Calculated minimum direct gap and electron affinity of films that contain gallium

The minimum direct gap and electron affinity of 16 films that contain gallium are given below. These values come from calculations with rSCAN in GPAW. Before these calculations, all structures had been relaxed with PBEsol.

```
crystal           crystal structure                     film  minimum direct gap (eV)  electron affinity (eV)
GaInN2(010)                       –  12 Å, In at the surface                     0.84                    4.52
YGa2InN4(010)                     –   12 Å, Y at the surface                     0.93                    2.20
ScGa2InN4(010)                    –  12 Å, Sc at the surface                     1.29                    2.39
GaInCu2O4(10-10)              P-3m1                    5.4 Å                     1.30                    4.48
GaAs(10-10)                wurtzite                   10.4 Å                     1.36                    3.91
Ga4Sb2AsP(010)                   Cm                    8.3 Å                     1.55                    4.05
GaAlP2(100)                  Pmn2_1                    5.8 Å                     1.71                    4.59
GaP(11-20)                 wurtzite                    5.7 Å                     1.73                    4.64
LiGaS2(10-10)                 P-3m1                   18.3 Å                     1.83                    4.97
AlGa3SbAs3(010)                  Cm                    4.1 Å                     1.93                    3.71
GaInP2(11-20)                   R3m                    8.0 Å                     1.97                    4.04
GaInS3(010)                      Cc                    6.7 Å                     2.00                    4.74
GaInO3(0001)                    R-3                   18.8 Å                     2.32                    4.24
Sc2GaInO6(10-10)              P-3m1                   11.7 Å                     2.60                    3.19
Ga2O3(0001)                    R-3c                    6.7 Å                     3.89                    3.86
AlGaO3(100)                    C2/m                   11.8 Å                     4.00                    3.59
```

Sorting by the electron affinity does not put the minimum direct gap in any clear order. The two quantities appear unrelated here. Two crystals can match in the electron affinity and still differ in the minimum direct gap. For GaAs(10-10) and Ga2O3(0001) the electron affinities are 3.91 eV and 3.86 eV. The minimum direct gaps are 1.36 eV and 3.89 eV. Split the table into two groups. The 3 crystals that contain nitrogen have a mean electron affinity of 3.04 eV. The others have a mean of 4.15 eV.